VASP calculations at the r2SCAN+D4 level were carried out for 8 sheets that contain antimony, and the resulting energy above the bulk, layer spacing, band gap and mean nearest-neighbour distance are tabulated below.

| crystal | form | energy above the bulk (J/m²) | layer spacing (Å) | band gap (eV) | mean nearest-neighbour distance (Å) |
|---|---|---|---|---|---|
| BiSbTe3 | 3 layers | 0.258 | 10.4828 | 0.6 | 3.06 |
| Bi2Sb2Te3Se3 | 2 layers | 0.256 | 10.1080 | 0.6 | 2.90 |
| Sb2TeSe2 | 3 layers | 0.272 | 9.9116 | 0.7 | 2.87 |
| Sb2TeSeS | 2 layers | 0.334 | 9.8290 | 0.4 | 2.86 |
| Sb2Se3 | 3 layers | 0.262 | 9.7420 | 0.4 | 2.83 |
| AlSb | 2 layers | 0.415 | 9.6834 | 0.0 | 2.80 |
| InSbSe3 | 2 layers | 0.270 | 9.5892 | 0.6 | 2.76 |
| Sb2S3 | 2 layers | 0.248 | 9.3589 | 0.8 | 2.70 |

Among the crystals listed, Sb2S3 has the largest band gap, at 0.8 eV, and AlSb the smallest, at 0.0 eV. The band gap is mostly smaller where the energy above the bulk is higher. This tendency is not followed by Sb2TeSe2 and BiSbTe3. Although Sb2TeSe2 has the higher energy above the bulk (0.272 J/m² against 0.258 J/m²), its band gap is larger (0.7 eV against 0.6 eV).